# Calculated change in volume per atom and density of states near the Fermi level of point defects in crystals that contain titanium

For 9 point defects in crystals that contain titanium I computed the change in volume per atom and density of states near the Fermi level with r2SCAN in VASP. The table gives the results.

<table>
<tr><th>crystal</th><th>crystal structure</th><th>defect</th><th>change in volume (%)</th><th>DOS within 0.4 eV of the Fermi level (states/eV per atom)</th></tr>
<tr><td>TiMoN</td><td>I4_1md</td><td>25% Bi</td><td>14.2</td><td>0.604</td></tr>
<tr><td>Zr2HfTiN4</td><td>P2/m</td><td>25% S</td><td>13.6</td><td>0.338</td></tr>
<tr><td>Ti4WC5</td><td>R-3m</td><td>20% S</td><td>9.5</td><td>0.453</td></tr>
<tr><td>TiMoC2</td><td>R-3m</td><td>Cl-doped, cell of 28 atoms</td><td>4.4</td><td>0.387</td></tr>
<tr><td>Ti4CN3</td><td>R-3m</td><td>16.7% O</td><td>0.5</td><td>0.419</td></tr>
<tr><td>Ti5Si3</td><td>P6_3/mcm</td><td>8.33% Ge</td><td>0.4</td><td>0.636</td></tr>
<tr><td>TiMo3CN3</td><td>P3m1</td><td>8.33% W</td><td>0.3</td><td>0.471</td></tr>
<tr><td>TiNb3Mo2C3</td><td>P3m1</td><td>16.7% N</td><td>−0.3</td><td>0.507</td></tr>
<tr><td>Ti3VAl2C2</td><td>P3m1</td><td>25% N</td><td>−0.9</td><td>0.442</td></tr>
</table>

Of all entries, TiMoN with 25% Bi shows the largest change in volume per atom, at 14.2 %, while the smallest change in volume per atom belongs to Ti3VAl2C2 with 25% N, at −0.9 %. The change in volume per atom and the density of states near the Fermi level do not appear to be related in any clear way here. For the 6 crystals that contain carbon, the change in volume per atom averages 2.2 %, while the others average 9.4 %.